## Crystals that contain molybdenum: mean nearest-neighbour distance and formation energy

This exercise uses 13 crystals that contain molybdenum. Their mean nearest-neighbour distance and formation energy come from calculations with HSE06 in the unnamed code.

```
crystal,mean nearest-neighbour distance (Å),formation energy (eV/atom)
W3MoO12 (P4),1.798,-2.05
MoN (P6_3mc),2.126,-0.40
Ta5Mo3N8 (Amm2),2.176,-0.80
Ta3Mo3CN5 (P2),2.182,-0.76
Ta3Mo3C5N (P2),2.189,-0.35
Mo3Si (Pm-3n),2.501,-0.34
Cu4Mo (I4/m),2.511,0.42
RhMo3 (Pm-3n),2.536,0.05
IrMo3 (Pm-3n),2.544,-0.05
Mo6Si2Ge (P-62m),2.547,-0.14
Ti3Mo2 (R-3m),2.629,-0.09
W2Mo3 (I4/mmm),2.722,0.00
W5Mo3 (P4/mmm),2.728,0.00
```

There is a trend. A larger mean nearest-neighbour distance tends to go with a higher formation energy. Not every pair follows the trend. Take Ti3Mo2 and Cu4Mo, with a mean nearest-neighbour distance of 2.629 Å and 2.511 Å. The formation energy values are -0.09 eV/atom and 0.42 eV/atom. So the formation energy of Ti3Mo2 is lower, against the trend. W5Mo3 has the largest mean nearest-neighbour distance in the table, 2.728 Å. The smallest mean nearest-neighbour distance belongs to W3MoO12, with 1.798 Å.